Comparing maximum zone-centre phonon frequency without LO shift, bulk modulus, Poisson's ratio and Debye temperature across crystals that contain tellurium

Below are 13 crystals that contain tellurium. Their maximum zone-centre phonon frequency without LO shift, bulk modulus, Poisson's ratio and Debye temperature come from calculations with PET-OMAD-S in UPET 0.3.1.

| crystal | structure | max. phonon at Γ, no LO shift (cm⁻¹) | bulk modulus (GPa) | Poisson's ratio | elastic Debye temperature (K) |
|---|---|---|---|---|---|
| Zn4TeSe2S | Cm | 299 | 60.73 | 0.3018 | 270 |
| HgSnTeSe | R3m | 127 | 55.23 | 0.3935 | 140 |
| MgBeTe4 | P2_1/c | 299 | 50.44 | 0.2480 | 255 |
| Cd3HgTeSe3 | P3m1 | 185 | 47.56 | 0.3690 | 160 |
| BeCd4Te3Se2 | Imm2 | 439 | 47.46 | 0.3427 | 186 |
| GaIn3Te4 | Pmmm | 124 | 46.81 | 0.3283 | 179 |
| CdHgTeS | R3m | 256 | 45.88 | 0.3733 | 150 |
| CdPb3Te4 | R-3m | 118 | 42.56 | 0.3302 | 149 |
| AgInTe2 | R3m | 186 | 39.93 | 0.3783 | 139 |
| MgCd2Te3 | P3m1 | 251 | 38.50 | 0.3607 | 157 |
| Mg3Cd5Te8 | Cm | 258 | 38.10 | 0.3632 | 156 |
| TlSbTe2 | R-3m | 136 | 33.56 | 0.2758 | 160 |
| Sc3SbTe5Se | Cm | 252 | 25.75 | 0.2108 | 194 |

Crystals with a higher Debye temperature mostly have a lower Poisson's ratio. This is a trend, not a strict rule. Cd3HgTeSe3 and CdPb3Te4 go against this trend. The Debye temperature of Cd3HgTeSe3 is higher (160 K against 149 K). But its Poisson's ratio is higher (0.3690 against 0.3302). Compare MgCd2Te3 and TlSbTe2. Their Debye temperature is nearly equal, at 157 K and 160 K. Their Poisson's ratio differs clearly, at 0.3607 and 0.2758. The highest Poisson's ratio belongs to HgSnTeSe, with 0.3935. The lowest Poisson's ratio belongs to Sc3SbTe5Se, with 0.2108. The 3 crystals that contain mercury have a mean Poisson's ratio of 0.3786. For the rest, the mean is 0.3140.

We cannot tell from these calculations whether every crystal here can be made. Some are only on paper.